PBEsol calculations in VASP 6.6.1 give the density of states near the Fermi level and work function of the 14 films that contain carbon listed here. The structures were relaxed beforehand with PBE.

```
crystal         crystal structure                    film  DOS within 0.2 eV of the Fermi level (states/eV per atom)  work function (eV)
TaNbC2(11-20)               P-6m2                   5.6 Å                                                        0.3                4.14
TiNbCN(110)                P4/mmm                   6.6 Å                                                        0.4                3.45
SiGe4C3(11-20)               P3m1                   8.4 Å                                                        0.3                4.56
LiScBC2(110)                    –  9 Å, Li at the surface                                                        0.4                4.81
TaVC2(11-20)                 R-3m                   7.7 Å                                                        0.6                4.15
ZrTaCN(11-20)                 R3m                   9.6 Å                                                        0.3                3.39
Nb2C(10-10)             CdI2 type                   8.1 Å                                                        0.9                3.32
NbC(001)                rock salt                  13.5 Å                                                        0.4                3.78
Sc2BC2(110)                     –  9 Å, Sc at the surface                                                        0.3                3.37
Sc2CN(110)                 P4/mmm                  11.5 Å                                                        0.5                4.21
LuNi2B2C(100)              I4/mmm                   6.9 Å                                                        0.5                4.35
SnGeSiC(11-20)                R3m                   5.7 Å                                                        0.5                4.84
ZrHfCN(100)                Pmn2_1                   9.7 Å                                                        0.5                3.59
Si6GeC(010)                    Cm                   9.3 Å                                                        0.3                4.92
```

The work function is largest for Si6GeC(010) and smallest for Nb2C(10-10), at 4.92 eV and 3.32 eV. No clear link between density of states near the Fermi level and work function appears in these data.